Crystals of space group P2/m that contain nitrogen and their computed lattice parameter b and shear modulus

I calculated the lattice parameter b and shear modulus of 11 crystals of space group P2/m that contain nitrogen with PBEsol, using the unnamed code, and put the results in the table below.

| crystal | b (Å) | shear modulus (GPa) |
|---|---|---|
| HfTiMo2N4 | 2.904 | 211 |
| NaScZn4N4 | 3.343 | 82 |
| ZrHfMo2N4 | 2.959 | 203 |
| ZrNbMo2N4 | 2.898 | 217 |
| Sc4Al2GaInN8 | 3.085 | 150 |
| SrCu2N2 | 3.301 | 53 |
| Sc4Ga3InN8 | 3.108 | 129 |
| WMo3N4 | 2.832 | 251 |
| YSc2InN4 | 3.273 | 125 |
| Sc4AlGa2InN8 | 3.088 | 136 |
| Sc4Al3InN8 | 3.070 | 156 |

I see a tendency for a higher shear modulus to come with a smaller lattice parameter b, with a few entries that don't follow it. It doesn't hold for every pair. For NaScZn4N4 I get a shear modulus of 82 GPa and a lattice parameter b of 3.343 Å, for SrCu2N2 a shear modulus of 53 GPa and a lattice parameter b of 3.301 Å, so NaScZn4N4 has the higher shear modulus but its lattice parameter b is larger.